### Minimum direct gap, ionisation energy and electron affinity of films that contain sulfur

The table below lists the minimum direct gap, ionisation energy and electron affinity of 16 films that contain sulfur, all calculated with HSE06@PBE in GPAW. The structures entering these calculations come from an earlier relaxation with PBE.

```
crystal            crystal structure                    film  minimum direct gap (eV)  ionisation energy (eV)  electron affinity (eV)
Al2Rh4S9(0001)                     –  8 Å, Al at the surface                     2.21                   6.887                    4.97
BaSeS(010)                        Cc                   9.9 Å                     2.25                   4.993                    2.75
ZnCdHgS3(010)                     Cm                   6.1 Å                     2.49                   6.554                    4.07
MgCdSeS(11-20)                  P3m1                   4.2 Å                     3.60                   6.926                    3.32
SnPbSeS(11-20)                   R3m                   6.4 Å                     1.21                   4.677                    3.85
ZnCd2Se2S(010)                    Cm                   8.4 Å                     2.43                   6.469                    4.04
CsRbGa2S4(100)                    C2                  17.7 Å                     3.61                   5.809                    2.20
Ba2SO(11-20)                    P3m1                   4.6 Å                     3.05                   4.520                    1.48
Zn2CdS3(100)                   I-4m2                   7.9 Å                     2.97                   6.708                    3.74
Na2SO4(001)                     Fddd                   9.4 Å                     6.41                   8.327                    1.92
Zn3Se2S(11-20)                  P3m1                   6.0 Å                     3.05                   6.554                    3.50
Au2S3(010)                      Fdd2                   7.2 Å                     1.15                   5.732                    4.70
Al2CS(11-20)                     R3m                   8.7 Å                     1.61                   5.133                    3.73
MgHg2SeS2(11-20)                P3m1                   4.3 Å                     3.11                   6.617                    3.50
MgBe2Pb2S5(100)                 C2/m                   6.4 Å                     2.25                   5.817                    4.51
Ca2Zn2SeS3(11-20)               P3m1                   6.3 Å                     3.42                   5.971                    2.56
```

As for the minimum direct gap, the two ends of the range are marked by Na2SO4(001) with 6.41 eV and by Au2S3(010) with 1.15 eV. On the whole, the minimum direct gap falls as the electron affinity rises: where the electron affinity is larger, the minimum direct gap is usually smaller. Contrary to this tendency, ZnCdHgS3(010) has a larger electron affinity than Al2CS(11-20) (4.07 eV against 3.73 eV), while its minimum direct gap is larger (2.49 eV against 1.61 eV).